# Films with (11-20) faces: ionisation energy and minimum direct gap

We use PySCF 2.15.1 with LDA to calculate the ionisation energy and minimum direct gap of 8 films with (11-20) faces. The table shows the results. We first relax all structures with PBE and then carry out the calculations on them.

| crystal | crystal structure | film | ionisation energy (eV) | minimum direct gap (eV) |
|---|---|---|---|---|
| SnC(11-20) | P3m1 | 3.6 Å | 4.45 | 0.4 |
| CdSnTe2(11-20) | R-3m | 8.9 Å | 4.83 | 0.9 |
| SnPb2Se2S(11-20) | P3m1 | 8.6 Å | 4.85 | 1.1 |
| GeSn4Te4Se(11-20) | R3m | 4.4 Å | 4.95 | 0.8 |
| SnPbSeS(11-20) | R3m | 4.3 Å | 5.04 | 1.4 |
| InBP2(11-20) | P3m1 | 7.3 Å | 5.07 | 1.0 |
| Pb2TeS(11-20) | R-3m | 4.4 Å | 5.14 | 1.5 |
| AlInAs2(11-20) | R3m | 4.2 Å | 5.66 | 1.8 |

The minimum direct gap and the ionisation energy mostly rise together: a larger minimum direct gap usually comes with a higher ionisation energy. The trend breaks for CdSnTe2(11-20) and GeSn4Te4Se(11-20). Although the minimum direct gap of CdSnTe2(11-20) is larger (0.9 eV, compared with 0.8 eV for GeSn4Te4Se(11-20)), the ionisation energy of CdSnTe2(11-20) is lower (4.83 eV, compared with 4.95 eV).